# Calculated maximum shift of a host atom and outward shift of the neighbours of point defects in crystals that contain tungsten

The following 10 point defects in crystals that contain tungsten were calculated with PBE+D3(BJ) in VASP, and the table gives their maximum shift of a host atom and outward shift of the neighbours.

\begin{tabular}{lrrrr}
\hline
crystal & crystal structure & defect & max. shift of a host atom (Å) & mean outward shift of neighbours (Å) \\
\hline
WMo3Se2S6 & P3m1 & W-on-Mo antisite (site 2 of 3), cell of 36 atoms & 0.004 & 0.0 \\
W2Mo2Se7S & P3m1 & W-on-Mo antisite (site 2 of 2), cell of 36 atoms & 0.004 & 0.0 \\
WMo3Se4S4 & P3m1 & Mo vacancy (site 3 of 3), cell of 35 atoms & 0.186 & 0.0 \\
WMo3S8 & Pmm2 & S-on-Mo antisite (site 2 of 3), cell of 24 atoms & 0.054 & 0.0 \\
W4TeSe7 & Cm & Se-on-W antisite (site 4 of 4), cell of 24 atoms & 0.570 & 0.2 \\
W4Te3S5 & Pm & S-on-W antisite (site 2 of 4), cell of 24 atoms & 0.092 & 0.0 \\
WSe2 & P6\_3/mmc & Se-on-W antisite, cell of 24 atoms & 0.151 & 0.1 \\
TaWS4 & P-3m1 & S-on-W antisite, cell of 36 atoms & 0.153 & 0.1 \\
WMoTeSe3 & P3m1 & Te-on-Mo antisite, cell of 24 atoms & 0.178 & 0.1 \\
VWS4 & P-6m2 & S vacancy (next to 3 W), cell of 23 atoms & 0.047 & 0.0 \\
\hline
\end{tabular}

Splitting the table by whether the crystals contain sulfur gives mean maximum shifts of a host atom of 0.077 Å for those 7 crystals and 0.300 Å for the others. The maximum shift of a host atom and the outward shift of the neighbours broadly rise together: a larger maximum shift of a host atom usually comes with a larger outward shift of the neighbours. A counterexample is the Mo vacancy in WMo3Se4S4 against the Se-on-W antisite in WSe2: its maximum shift of a host atom is larger (0.186 Å against 0.151 Å), but its outward shift of the neighbours of 0.0 Å is smaller than the 0.1 Å of the Se-on-W antisite in WSe2.